This table contains calculated values of the elastic constant C33, lattice parameter a and bulk modulus for 7 crystals of space group P-6m2 that contain sulfur. The calculations were made with PBE+D3(BJ) in the unnamed plane-wave code.

```
crystal   C33 (GPa)  a (Å)  bulk modulus (GPa)
ZrMoS4           56  3.337               51.53
HfMoS4           55  3.327               51.99
ReTeS            69  3.313               50.57
TaMoS4           67  3.228               60.27
TiMoS4           59  3.219               55.15
WMoSe2S2         66  3.214               60.22
WMoS2O2          60  2.971               79.33
```

A bulk modulus of 79.33 GPa is calculated for WMoS2O2, the highest value in the table. The lowest, 50.57 GPa, belongs to ReTeS. A tendency is seen for the bulk modulus to be lower in crystals whose lattice parameter a is larger. An exception is ZrMoS4: its lattice parameter a is larger than that of ReTeS (3.337 Å against 3.313 Å), yet its bulk modulus is higher (51.53 GPa against 50.57 GPa). For TiMoS4 55.15 GPa, ZrMoS4 51.53 GPa, HfMoS4 51.99 GPa, differing only in one element taken down a group, no consistent direction of the bulk modulus is found.